Films with (110) faces: work function and density of states near the Fermi level

Calculated with PBE in CP2K: work function and density of states near the Fermi level for 12 films with (110) faces. Geometries come from an earlier relaxation with PBEsol.

| crystal | crystal structure | film | work function (eV) | DOS within 0.2 eV of the Fermi level (states/eV per atom) |
|---|---|---|---|---|
| TaAlRu2(110) | P4/mmm | 8.7 Å | 4.81 | 0.6 |
| NiCu(110) | P4/mmm | 3.5 Å | 4.89 | 1.2 |
| TiNbSi4(110) | F222 | 6.2 Å | 4.31 | 0.6 |
| TaNiSi(110) | half-Heusler | 4.0 Å | 4.52 | 1.4 |
| ZrHfC2(110) | P4/mmm | 9.3 Å | 4.02 | 0.2 |
| ZrTi2N3(110) | I4/mmm | 8.7 Å | 2.47 | 0.5 |
| ZrN(110) | rock salt | 6.4 Å | 2.86 | 0.5 |
| InPb4Te5(110) | I4/mmm | 12.8 Å | 4.20 | 0.2 |
| NiRu3(110) | Pmmm | 8.6 Å | 5.19 | 1.3 |
| Nb2CN(110) | P4/mmm | 6.6 Å | 3.40 | 0.5 |
| TaW3(110) | Fm-3m | 6.7 Å | 4.81 | 1.0 |
| HfTi2CN2(110) | I4/mmm | 6.6 Å | 3.02 | 0.3 |

A larger work function generally goes with a higher density of states near the Fermi level here, though not in every case. Compare ZrHfC2(110) and ZrTi2N3(110). ZrHfC2(110) has a larger work function (4.02 eV vs 2.47 eV), but its density of states near the Fermi level is lower: 0.2 states/eV per atom vs 0.5 states/eV per atom. InPb4Te5(110) and ZrN(110) give another counterexample. The work function of InPb4Te5(110), 4.20 eV, is larger than the 2.86 eV of ZrN(110), while the density of states near the Fermi level of InPb4Te5(110), 0.2 states/eV per atom, is lower than the 0.5 states/eV per atom of ZrN(110). For the 3 crystals that contain nickel, mean density of states near the Fermi level is 1.3 states/eV per atom. For all others it is 0.5 states/eV per atom. Work function is almost the same for TaAlRu2(110) and NiCu(110), 4.81 eV and 4.89 eV, while density of states near the Fermi level differs clearly: 0.6 states/eV per atom against 1.2 states/eV per atom.